Log entry: electron affinity, band gap and ionisation energy of films with (11-20) faces that contain nitrogen

Calculated values, PBEsol in GPAW: electron affinity, band gap and ionisation energy for 15 films with (11-20) faces that contain nitrogen, one row per crystal. The structures are not relaxed at this level. I took them from a PBE relaxation done beforehand.

| crystal | crystal structure | film | electron affinity (eV) | band gap (eV) | ionisation energy (eV) |
|---|---|---|---|---|---|
| InN(11-20) | wurtzite | 3.6 Å | 4.469 | 1.08 | 5.549 |
| BN(11-20) | wurtzite | 7.7 Å | 2.654 | 3.92 | 6.577 |
| InBPN(11-20) | R3m | 10.2 Å | 4.535 | 0.23 | 4.764 |
| AlBPN(11-20) | P3m1 | 9.5 Å | 3.457 | 1.57 | 5.026 |
| Sc2Al5Ga3N10(11-20) | – | 8 Å, Sc at the surface | 2.110 | 2.28 | 4.387 |
| Al5In2N7(11-20) | – | 11 Å, In at the surface | 3.884 | 1.29 | 5.173 |
| AlN(11-20) | wurtzite | 9.4 Å | 2.945 | 2.94 | 5.888 |
| LiYNCl(11-20) | R3m | 7.0 Å | 1.681 | 2.03 | 3.714 |
| ScGaN2(11-20) | P3m1 | 5.1 Å | 2.970 | 1.49 | 4.459 |
| Al3In2N5(11-20) | – | 8 Å, In at the surface | 4.107 | 0.91 | 5.013 |
| Ga2PN(11-20) | R3m | 5.3 Å | 4.604 | 0.64 | 5.240 |
| MgSnN2(11-20) | P3m1 | 8.6 Å | 4.927 | 0.19 | 5.112 |
| Sc3Al2BN6(11-20) | – | 9 Å, B at the surface | 2.924 | 0.78 | 3.700 |
| Al5Ga2N7(11-20) | – | 11 Å, Ga at the surface | 3.513 | 2.59 | 6.107 |
| ScInN2(11-20) | – | 7 Å, Sc at the surface | 2.504 | 1.31 | 3.811 |

Crystals with a larger electron affinity mostly have a smaller band gap, though not in every case. One exception is Al5Ga2N7(11-20): its electron affinity is larger than that of ScInN2(11-20) (3.513 eV against 2.504 eV), yet its band gap is larger (2.59 eV against 1.31 eV). I split the table: the 3 crystals that contain phosphorus average 0.81 eV in band gap, the remaining ones 1.73 eV.